Below are the change in volume per atom and distance to the site's neighbours of 11 niobium-doped crystals, all calculated in UPET at the PET-OMat-S level.

```
crystal  crystal structure                                                                defect  change in volume (%)  mean distance to neighbours (Å)
Ti                  P6/mmm                                            Nb-doped, cell of 48 atoms                   0.2                             2.89
Mo                     bcc                                            Nb-doped, cell of 32 atoms                   0.5                             2.76
TaSiAs              P4/nmm                                            Nb-doped, cell of 24 atoms                   0.1                             2.71
Mo3B2               P4/mbm                                            Nb-doped, cell of 30 atoms                   0.7                             2.65
Si                 diamond                                            Nb-doped, cell of 32 atoms                   1.8                             2.53
Cr2WP3               P-6m2                                            Nb-doped, cell of 24 atoms                   2.7                             2.44
CaF2              fluorite                                            Nb-doped, cell of 24 atoms                  -0.5                             2.35
MoN               P6_3/mmc  Nb-doped, −0.8% biaxial strain in the (0001) plane, cell of 32 atoms                   0.2                             2.16
ZrCdO3                 R3c                                            Nb-doped, cell of 30 atoms                  -0.7                             2.05
ZrO2                  Ccce     Nb-doped, +2% biaxial strain in the (110) plane, cell of 24 atoms                  -0.3                             2.01
TiSi3O8               P2/m                                            Nb-doped, cell of 48 atoms                   1.0                             2.00
```

The largest change in volume per atom belongs to Nb-doped Cr2WP3 (2.7 %), the smallest to Nb-doped ZrCdO3 (-0.7 %). In this table, change in volume per atom and distance to the site's neighbours show no clear relation.